Computed values of effective electron mass and effective hole mass across crystals that contain zinc

This section reports calculated effective electron mass and effective hole mass for 7 crystals that contain zinc. All values were obtained with PBEsol as implemented in VASP.

| crystal | electron mass (mₑ) | hole mass (mₑ) |
|---|---|---|
| MgZnCd2Te2Se2 (P1) | 0.09 | 0.2 |
| CaZn2CdO4 (P3m1) | 0.24 | 1.6 |
| Zn4Te2SeS (P3m1) | 0.10 | 0.2 |
| MgZn2Cd3O6 (Cm) | 0.11 | 0.3 |
| Zn5PbS6 (P3m1) | 0.82 | 0.5 |
| Zn2In2O5 (P6_3/mmc) | 0.14 | 2.4 |
| Zn2Be3Cd2Se7 (R3m) | 0.14 | 0.5 |

A larger effective hole mass mostly goes together with a larger effective electron mass in this table. Not every pair follows the trend, however. Zn2In2O5 has a larger effective hole mass than Zn5PbS6, with 2.4 mₑ compared with 0.5 mₑ, but its effective electron mass of 0.14 mₑ is smaller than the 0.82 mₑ of Zn5PbS6. Of the crystals in the table, Zn5PbS6 has the largest effective electron mass at 0.82 mₑ, and MgZnCd2Te2Se2 the smallest at 0.09 mₑ.